# Single layers that contain sulfur: calculated mean nearest-neighbour distance and work function

We report the mean nearest-neighbour distance and work function of 12 single layers that contain sulfur. Each value was calculated with r2SCAN, as implemented in the unnamed code.

| crystal | mean nearest-neighbour distance (Å) | work function (eV) |
|---|---|---|
| TiNbS4 | 2.4585 | 6.360 |
| ZrVS4 | 2.4344 | 6.297 |
| HfVS4 | 2.4300 | 6.242 |
| NbMoS4 | 2.4250 | 6.201 |
| TaMoS4 | 2.4289 | 6.123 |
| TaNbW2S8 | 2.4243 | 6.044 |
| Ta4MoS10 | 2.4481 | 6.002 |
| NbSnS4 | 2.5008 | 5.768 |
| Zr4Te3SeS4 | 2.6612 | 5.205 |
| HfTaSe3S | 2.5511 | 5.031 |
| MoSeS | 2.4506 | 4.877 |
| ReWS4 | 2.3861 | 4.355 |

No systematic trend connects the mean nearest-neighbour distance with the work function in the table. The largest mean nearest-neighbour distance in the set belongs to Zr4Te3SeS4, at 2.6612 Å, while ReWS4 has the smallest mean nearest-neighbour distance, at 2.3861 Å. Although their mean nearest-neighbour distance is almost equal, at 2.4585 Å for TiNbS4 and 2.4506 Å for MoSeS, the two differ clearly in work function: 6.360 eV against 4.877 eV.